### Calculated density and volume per atom of crystals of space group I4_1/amd

PBEsol calculations performed in VASP provide the density and volume per atom of the 8 crystals of space group I4_1/amd collected here.

```
crystal,density (g/cm³),volume per atom (Å³)
MgH2,1.304,11.2
P,3.581,14.4
SnO2,6.058,13.8
Li,0.577,20.0
Sc,3.173,23.5
As2Te,6.585,23.3
Cr,7.280,11.9
Si,3.101,15.0
```

Within this set, the density gives no useful indication of the volume per atom. In g/cm³, the density is 1.6605 times the ratio of the mean atomic mass, in u, to the volume per atom, in Å³. The largest volume per atom in the table belongs to Sc (23.5 Å³), the smallest volume per atom to MgH2 (11.2 Å³).